The table lists density, mean nearest-neighbour distance and density of states near the Fermi level for 10 crystals that contain germanium, calculated at the LDA level with CP2K. The mean atomic mass needs no calculation of the crystal and is derived from the formula alone.

| crystal | mean atomic mass (u) | density (g/cm³) | mean nearest-neighbour distance (Å) | DOS within 0.2 eV of the Fermi level (states/eV per atom) |
|---|---|---|---|---|
| GeSnC3 (R3m) | 45.47 | 6.30 | 1.79 | 0.1 |
| Si5GeC4 (Imm2) | 26.11 | 3.75 | 1.92 | 0.1 |
| Si5Ge2C3 (Imm2) | 32.17 | 4.10 | 1.98 | 0.1 |
| AlCo2Ge2 (P-3m1) | 58.02 | 7.53 | 2.35 | 0.4 |
| Ge3Sn (P6_3mc) | 84.15 | 5.70 | 2.47 | 0.0 |
| Si2Ge3Sn3 (P3m1) | 78.77 | 5.20 | 2.50 | 0.1 |
| ZrTiSi3Ge (C2) | 49.33 | 5.40 | 2.59 | 0.3 |
| Zr3GeSn2 (Cm) | 97.29 | 7.78 | 2.77 | 0.4 |
| LaGe (Pnma) | 105.77 | 6.85 | 2.88 | 0.8 |
| Ge2Sn3 (P4/mbm) | 100.28 | 7.26 | 2.95 | 0.5 |

As a rule, though not strictly, mean nearest-neighbour distances and densities of states near the Fermi level rise together in this table. Compare Ge3Sn with GeSnC3: the mean nearest-neighbour distance is 2.47 Å against 1.79 Å, while the density of states near the Fermi level is 0.0 states/eV per atom against 0.1 states/eV per atom, so the density of states near the Fermi level of Ge3Sn is lower despite its larger mean nearest-neighbour distance. For the 3 crystals that contain carbon, the mean density of states near the Fermi level comes to 0.1 states/eV per atom, while the other crystals give 0.4 states/eV per atom. The density of states near the Fermi level of LaGe, 0.8 states/eV per atom, is the highest density of states near the Fermi level listed, while that of Ge3Sn, 0.0 states/eV per atom, is the lowest density of states near the Fermi level. Volumes from LDA are usually a little smaller than measured ones, which makes the densities slightly too high.